Computed values of the distance to the site's neighbours and change in volume per atom are given for 9 point defects in crystals that contain silver. We used PBEsol within the unnamed code.

| crystal | crystal structure | defect | mean distance to neighbours (Å) | change in volume (%) |
|---|---|---|---|---|
| InAgAsCl | P3m1 | 11.1% Zn | 2.404 | -1.97 |
| AgAuTe4 | P2/c | Mn-doped, cell of 24 atoms | 2.643 | -5.57 |
| AgGaS2 | I-42d | Cd-doped, cell of 32 atoms | 2.485 | 1.41 |
| CuAg5Sn2 | Pm | 5% Au, +0.8% biaxial strain in the (001) plane | 2.920 | -0.05 |
| AlCd2AgTe4 | Amm2 | 12.5% Fe | 2.601 | -1.59 |
| AgInTe2 | P-4m2 | Si-doped, cell of 32 atoms | 2.596 | -1.12 |
| ScAgSn | P-62m | 11.1% Pb | 3.195 | 2.44 |
| In2CuAgTe2Se2 | C2 | Sb-doped, cell of 32 atoms | 2.684 | -0.21 |
| Ag2SO3 | P2_1/c | Sb-doped, cell of 48 atoms | 1.948 | 1.23 |

The change in volume per atom reaches its maximum of 2.44 % for ScAgSn with 11.1% Pb. Its minimum, -5.57 %, belongs to Mn-doped AgAuTe4. The table gives no clear link between the change in volume per atom and the distance to the site's neighbours. The mean change in volume per atom is -2.12 % over the 4 crystals that contain tellurium. It is 0.61 % over the remaining crystals.